**Band gaps of crystals of two elements**

Here we consider 8 crystals of two elements and report their band gaps, which were calculated at the HSE06@PBE level with GPAW. Structural relaxation had been carried out beforehand with PBE, and these structures were used without change. Note that the mean atomic mass is determined by the composition, not by the calculations.

```
crystal	structure	band gap (eV)	mean atomic mass (u)
SiO2	P4_12_12	7.3	20
SiO2	P6_3/mmc	7.1	20
Ga2O3	Pbcn	3.7	37
Na2S	antifluorite	3.4	26
RuS2	Pa-3	1.5	55
Si13Ge3	Cm	1.1	36
Si2Ge	I-4m2	1.1	43
Li2As3	C2/m	1.0	48
```

Crystals with a higher mean atomic mass tend to have a smaller band gap. Among the departures from this tendency is RuS2. Its mean atomic mass of 55 u exceeds the 36 u of Si13Ge3, whereas its band gap (1.5 eV) is larger than the 1.1 eV found for Si13Ge3. For the 3 entries that contain oxygen, the mean band gap comes to 6.0 eV. The other entries average 1.6 eV.